Listed are 12 crystals of two elements with their net spin moment per atom and maximum zone-centre phonon frequency without LO shift, all calculated with WC as implemented in SIESTA 5.4.2.

| crystal | structure | net moment per atom (μB) | max. phonon at Γ, no LO shift (cm⁻¹) |
|---|---|---|---|
| Cu2Ru | antifluorite | 0.540 | 225.20 |
| GaFe3 | Cu3Au type | 1.753 | 294.14 |
| CoCu | R-3m | 0.796 | 276.30 |
| FeAu3 | Cu3Au type | 0.781 | 186.62 |
| FeCo | CsCl type | 2.269 | 248.68 |
| NiCu | P4/mmm | 0.244 | 308.53 |
| FePt | CsCl type | 1.719 | 167.37 |
| Ni3Pd | Cu3Au type | 0.599 | 299.74 |
| VC | WC type | 0.320 | 528.60 |
| MnAu | CsCl type | 2.064 | 173.27 |
| NiF2 | rutile | 0.000 | 495.54 |
| FePd3 | Pmmm | 0.996 | 221.28 |

In general, the net spin moment per atom is smaller where the maximum zone-centre phonon frequency without LO shift is higher. GaFe3 and FeAu3 go against this tendency: GaFe3 has the higher maximum zone-centre phonon frequency without LO shift (294.14 cm⁻¹ against 186.62 cm⁻¹), yet its net spin moment per atom is larger (1.753 μB against 0.781 μB). GaFe3 and Ni3Pd nearly match in maximum zone-centre phonon frequency without LO shift, at 294.14 cm⁻¹ and 299.74 cm⁻¹, while their net spin moments per atom of 1.753 μB and 0.599 μB are well apart.